### The net spin moment per atom, volume per atom, band gap and density of crystals of space group R3c

The following table gathers 8 crystals of space group R3c. For each of them, the net spin moment per atom, volume per atom, band gap and density were obtained by calculation with PBE in the unnamed code. As a rule, PBE gives band gaps smaller than those found in experiment.

```
crystal  net moment per atom (μB)  volume per atom (Å³)  band gap (eV)  density (g/cm³)
CoNiO3                       0.20                 8.922          0.000            6.165
MnCoO3                       0.80                 9.316          0.000            5.770
TiNiO3                       0.40                10.223          0.892            5.021
CoRuO3                       0.46                10.251          0.000            6.739
MnRuO3                       0.60                10.338          0.000            6.554
MgRuO3                       0.40                10.597          0.000            5.434
TiMnO3                       1.00                10.931          0.731            4.582
GdGaO3                       1.40                11.767          3.123            7.761
```

A larger volume per atom mostly goes together with a larger net spin moment per atom in this table, although some crystals depart from this. The tendency does not hold for MgRuO3 and MnCoO3. Here the crystal with the larger volume per atom, MgRuO3 (10.597 Å³ against 9.316 Å³), has the smaller net spin moment per atom: 0.40 μB against 0.80 μB.

Averaged over the 3 crystals that contain cobalt, the volume per atom comes to 9.496 Å³, compared with 10.771 Å³ for the rest. The volume per atom spans a range from 8.922 Å³ for CoNiO3 up to 11.767 Å³ for GdGaO3.